The table below lists the change in volume per atom, distance to the site's neighbours and substitution energy of 11 point defects in crystals that contain gallium, as they were calculated with r2SCAN+rVV10 in the unnamed plane-wave code.

```
crystal      crystal structure                                                               defect  change in volume (%)  mean distance to neighbours (Å)  substitution energy (eV)
ScGaInSb3                 I4mm                                           Hg-doped, cell of 30 atoms                −0.457                             2.99                      0.58
Al4Ga2Sb5As               P3m1                                           Pb-doped, cell of 48 atoms                 1.511                             2.90                      1.49
GaInBiAs                   R3m                                           Pb-doped, cell of 28 atoms                 1.640                             2.86                      1.11
Ga2In2Se3S                P3m1                                           Ge-doped, cell of 32 atoms                 0.555                             2.59                      1.72
Al5GaAs3P3                P3m1                                           Zn-doped, cell of 48 atoms                −0.147                             2.41                      1.43
ScAlGaInO6                  R3                                           Pb-doped, cell of 40 atoms                 1.365                             2.32                      7.81
GaInN2                   P-4m2  Pb-doped, −0.5% biaxial strain in the (001) plane, cell of 32 atoms                 1.050                             2.21                      2.44
GaCuSiO4                    Cc                                           Mn-doped, cell of 42 atoms                 1.077                             2.04                     −1.72
AlGa5P3N3                 P3m1                                            C-doped, cell of 48 atoms                −0.295                             2.02                      1.34
Al4GaInN6                   Cm                                            O-doped, cell of 48 atoms                 0.772                             2.00                     −0.47
GaBO3                     R-3c                                           Si-doped, cell of 40 atoms                 3.358                             1.67                      3.29
```

No clear relation between the distance to the site's neighbours and the change in volume per atom appeared in this table. Averaged over the 3 crystals that contain arsenic, the distance to the site's neighbours came to 2.72 Å, against 2.23 Å for the remaining crystals. Only neutral defects were considered, with energies defined for exchange of atoms with the pure elements.